**Table of elastic constant C33, shear modulus and lattice parameter c: crystals with the wurtzite structure**

We calculated elastic constant C33, shear modulus and lattice parameter c for 13 crystals with the wurtzite structure with MACE-MPA-0, running MACE. The values follow.

| crystal | C33 (GPa) | shear modulus (GPa) | c (Å) |
|---|---|---|---|
| BeO | 393.4 | 123.42 | 4.43 |
| GaN | 346.5 | 102.03 | 5.25 |
| BP | 354.8 | 101.66 | 5.33 |
| BeS | 221.6 | 55.14 | 5.69 |
| SnC | 219.6 | 49.31 | 5.92 |
| SiGe | 170.1 | 46.44 | 6.51 |
| BeSe | 176.3 | 45.35 | 6.05 |
| BeTe | 134.3 | 36.17 | 6.65 |
| GeSn | 110.1 | 22.96 | 7.11 |
| InAs | 104.4 | 22.25 | 7.18 |
| InSb | 75.1 | 17.86 | 7.61 |
| HgSe | 66.2 | 12.58 | 7.25 |
| MgTe | 63.9 | 12.13 | 7.51 |

The elastic constant C33 is highest for BeO and lowest for MgTe. Broadly, shear modulus rises with elastic constant C33.

The tendency fails for BP and GaN: elastic constant C33 354.8 GPa against 346.5 GPa, shear modulus 101.66 GPa against 102.03 GPa. The crystal with the higher elastic constant C33, BP, has the lower shear modulus. In the series BeO 393.4 GPa, BeS 221.6 GPa, BeSe 176.3 GPa, BeTe 134.3 GPa, one element moves down its group and the elastic constant C33 falls each time.